Point defects in crystals that contain selenium: change in volume per atom and distance to the site's neighbours

For 15 point defects in crystals that contain selenium we computed the change in volume per atom and distance to the site's neighbours at the MACE-MPA-0 level in MACE. The results are given in the following table.

| crystal | crystal structure | defect | change in volume (%) | mean distance to neighbours (Å) |
|---|---|---|---|---|
| Pd2Te2SeS | Pm | P-doped, cell of 24 atoms | -1.246 | 2.47 |
| ZnHgSe2 | R3m | 14.3% Ga, −1% biaxial strain in the (0001) plane | -0.560 | 2.46 |
| ZnCdSeS | Pmm2 | Al-doped, +0.75% biaxial strain in the (100) plane, cell of 32 atoms | -0.180 | 2.37 |
| CsYCdSe3 | Cmcm | 25% Al | -0.084 | 2.44 |
| Zn2TeSe | P-4m2 | Bi-doped, cell of 32 atoms | 0.278 | 2.64 |
| Ge2TeSe | Cm | 11.1% Bi, −1% biaxial strain in the (010) plane | 0.371 | 2.95 |
| Zn2CdSe3 | P3m1 | Cl-doped, cell of 24 atoms | 0.395 | 2.67 |
| MgZnSeS | Pmm2 | I-doped, cell of 32 atoms | 1.062 | 2.87 |
| ZnSe | zinc blende | Au-doped, cell of 32 atoms | 1.425 | 2.61 |
| InMo3Se3 | P6_3/m | 8.33% Cl | 1.643 | 2.67 |
| GeSnSeS3 | C2/m | Cl-doped, cell of 24 atoms | 1.871 | 2.79 |
| Zn3Cd3SeS5 | P3m1 | Bi-doped, cell of 36 atoms | 2.106 | 2.81 |
| CdHgTeSe | Pmm2 | 25% Br | 2.107 | 3.09 |
| MgSe | wurtzite | Na-doped, cell of 36 atoms | 2.457 | 2.79 |
| BaCu2Se2 | I4/mmm | Cl-doped, cell of 25 atoms | 3.873 | 3.22 |

On the whole, the change in volume per atom goes up with the distance to the site's neighbours: where the distance to the site's neighbours is larger, the change in volume per atom is mostly larger too. The trend does not hold for Ge2TeSe with 11.1% Bi and InMo3Se3 with 8.33% Cl. The distance to the site's neighbours is 2.95 Å for Ge2TeSe with 11.1% Bi and 2.67 Å for InMo3Se3 with 8.33% Cl, while the change in volume per atom is 0.371 % for Ge2TeSe with 11.1% Bi, which is smaller than the 1.643 % of InMo3Se3 with 8.33% Cl. Likewise, I-doped MgZnSeS has a larger distance to the site's neighbours than Cl-doped GeSnSeS3 (2.87 Å vs. 2.79 Å) but a change in volume per atom that is smaller (1.062 % vs. 1.871 %). Looking at the change in volume per atom, Cl-doped BaCu2Se2 comes out on top with 3.873 %, and P-doped Pd2Te2SeS comes last with -1.246 %.